# Data for point defects in crystals that contain nitrogen: calculated maximum atomic spin moment and gap between filled and empty levels

We calculated the maximum atomic spin moment and gap between filled and empty levels of 13 point defects in crystals that contain nitrogen with SCAN. The calculations were run in VASP, and the results are collected in the table below. All structures were first relaxed with r2SCAN. Only then were the listed properties calculated, with a different method.

```
crystal,crystal structure,defect,max. spin moment of an atom (μB),gap between filled and empty levels (eV)
ScAlN2,R3m,"Sc vacancy, cell of 27 atoms",0.564,0.96
GeN2,Pa-3,"O-doped, cell of 24 atoms",0.563,1.25
Al6PN5,Cm,"Al vacancy (site 2 of 6), cell of 35 atoms",0.499,0.78
SiGe5N8,Pm,10% In,0.438,0.10
NaNO3,R-3c,"Hg-doped, cell of 40 atoms",0.429,0.52
LiGe2N3,Cmc2_1,"C-doped, cell of 36 atoms",0.393,1.31
Li5NCl2,R-3m,"C-doped, cell of 32 atoms",0.359,0.00
AlN,wurtzite,12.5% C,0.345,0.04
SiGeN2O,Cc,25% Ga,0.287,0.00
Si2SnN4,P2_1/m,"B-doped, cell of 28 atoms",0.281,0.00
Hf3N4,I-43d,"N interstitial, cell of 29 atoms",0.246,0.00
NaNO2,Imm2,"Na interstitial, cell of 33 atoms",0.227,0.03
GaInN2,P3m1,"Hg-doped, cell of 36 atoms",0.174,0.00
```

As a rule, crystals with a larger maximum atomic spin moment also have a larger gap between filled and empty levels, though the tendency is not strict. One exception is the Al vacancy in Al6PN5. Its maximum atomic spin moment is larger than that of C-doped LiGe2N3 (0.499 μB against 0.393 μB), yet its gap between filled and empty levels is smaller (0.78 eV against 1.31 eV). C-doped Li5NCl2 and the Na interstitial in NaNO2 likewise go against the tendency. Of the two, C-doped Li5NCl2 has the larger maximum atomic spin moment (0.359 μB, compared with 0.227 μB for the Na interstitial in NaNO2), and still its gap between filled and empty levels of 0.00 eV is smaller than the 0.03 eV of the Na interstitial in NaNO2. The 3 crystals that contain silicon have a mean gap between filled and empty levels of 0.03 eV. For the others the mean is 0.49 eV.